Mean nearest-neighbour distance, minimum direct gap and energy above the bulk across sheets that contain molybdenum

This memo reports mean nearest-neighbour distance, minimum direct gap and energy above the bulk for 7 sheets that contain molybdenum. All values come from PBE+D3(BJ) calculations in GPAW 26.7.0.

| crystal | form | mean nearest-neighbour distance (Å) | minimum direct gap (eV) | energy above the bulk (J/m²) |
|---|---|---|---|---|
| MoAsBr | single layer | 2.585 | 0.74 | 0.733 |
| WMo3Se4S4 | single layer | 2.446 | 1.62 | 0.579 |
| MoTe4Br | single layer | 2.772 | 1.05 | 0.413 |
| W2Mo2SeS7 | single layer | 2.414 | 1.72 | 0.537 |
| WMo3Se7S | single layer | 2.497 | 1.52 | 0.557 |
| Mo4Se7S | 2 layers | 2.484 | 1.39 | 0.571 |
| Mo3SeS5 | single layer | 2.415 | 1.73 | 0.532 |

MoTe4Br has the largest mean nearest-neighbour distance in the table, at 2.772 Å, and W2Mo2SeS7 the smallest, at 2.414 Å. A larger minimum direct gap usually goes with a smaller mean nearest-neighbour distance in this set. The trend fails for MoTe4Br against MoAsBr: MoTe4Br leads in minimum direct gap (1.05 eV against 0.74 eV), but its mean nearest-neighbour distance is larger (2.772 Å against 2.585 Å).